The 10 films with (110) faces in the table were treated with PBEsol in VASP, and their work function, surface energy and mean nearest-neighbour distance are given as calculated.

```
crystal       crystal structure    film  work function (eV)  surface energy (J/m²)  mean nearest-neighbour distance (Å)
CsRb3(110)                Fm-3m  16.0 Å               2.239                  0.086                               4.8752
SnSb(110)                P4/mmm   8.7 Å               3.931                  0.553                               2.9043
Fe2RuPb(110)            Heusler   8.7 Å               4.378                  0.920                               2.5043
MgNi(110)             CsCl type  10.6 Å               4.090                  1.354                               2.5585
ZnCuPt2(110)            Heusler   8.5 Å               5.182                  1.775                               2.5809
VNi2(110)                  Immm   6.1 Å               4.953                  2.550                               2.4132
VCoSi(110)         half-Heusler   9.5 Å               4.525                  2.988                               2.2636
TaRe2(110)               I4/mmm  11.1 Å               4.813                  3.023                               2.6376
WMoN(110)                I4_1md   7.5 Å               4.343                  3.026                               2.0124
HfC(110)              rock salt   9.8 Å               3.602                  3.913                               2.2129
```

At the top of the surface energy scale stands HfC(110) with 3.913 J/m², at the bottom CsRb3(110) with 0.086 J/m². Crystals with a larger mean nearest-neighbour distance tend to have a lower surface energy. Compared with Fe2RuPb(110), TaRe2(110) has a larger mean nearest-neighbour distance (2.6376 Å against 2.5043 Å) but a higher surface energy (3.023 J/m² against 0.920 J/m²), contrary to the trend.